## Results for crystals of three elements: volume per atom and maximum zone-centre phonon frequency without LO shift

For 18 crystals of three elements, the volume per atom and maximum zone-centre phonon frequency without LO shift were computed at the PET-MAD-S 1.6 level in UPET and are listed here.

| crystal | structure | volume per atom (Å³) | max. phonon at Γ, no LO shift (cm⁻¹) |
|---|---|---|---|
| Ru3WN4 | P-3m1 | 10.22 | 539 |
| HfNbN2 | Cm | 11.27 | 558 |
| AuHgH3 | cubic perovskite | 11.42 | 1099 |
| ZrSi4C5 | P3m1 | 11.50 | 895 |
| MoGeO2 | R-3m | 11.71 | 549 |
| InAuN2 | R-3m | 12.58 | 377 |
| NbVSi2 | Immm | 14.41 | 391 |
| CuSbF4 | Cmmm | 14.94 | 413 |
| TaAl6Cu | P4/mmm | 15.11 | 359 |
| Ti2AlCu | P2_1/m | 15.19 | 338 |
| Zr2SiC | Pmmn | 16.16 | 569 |
| LiHg2Bi | Heusler | 24.87 | 93 |
| Si3Ge5Pb2 | I-4m2 | 25.24 | 375 |
| Cd2SeS | Pmn2_1 | 27.02 | 274 |
| CaWSe4 | I4_1/a | 27.47 | 316 |
| Sr2ZnP2 | I4/mmm | 29.55 | 416 |
| AlIn2Sb3 | P3m1 | 33.07 | 315 |
| ZnPbTe2 | P-4m2 | 37.07 | 159 |

Crystals with a larger volume per atom mostly had a lower maximum zone-centre phonon frequency without LO shift, though not in every case. An exception to this was found in Sr2ZnP2 compared with Ti2AlCu: 29.55 Å³ against 15.19 Å³ for the volume per atom, which is larger for Sr2ZnP2, but 416 cm⁻¹ against 338 cm⁻¹ for the maximum zone-centre phonon frequency without LO shift, which is higher for Sr2ZnP2. Another case that did not fit was Zr2SiC compared with InAuN2. With 16.16 Å³, Zr2SiC had the larger volume per atom of the two (InAuN2: 12.58 Å³). Its maximum zone-centre phonon frequency without LO shift, however, was higher, with 569 cm⁻¹ for Zr2SiC and 377 cm⁻¹ for InAuN2. The maximum zone-centre phonon frequency without LO shift was highest for AuHgH3 (1099 cm⁻¹) and lowest for LiHg2Bi (93 cm⁻¹). HfNbN2 and AuHgH3 were close in volume per atom, at 11.27 Å³ and 11.42 Å³, yet far apart in maximum zone-centre phonon frequency without LO shift, at 558 cm⁻¹ and 1099 cm⁻¹.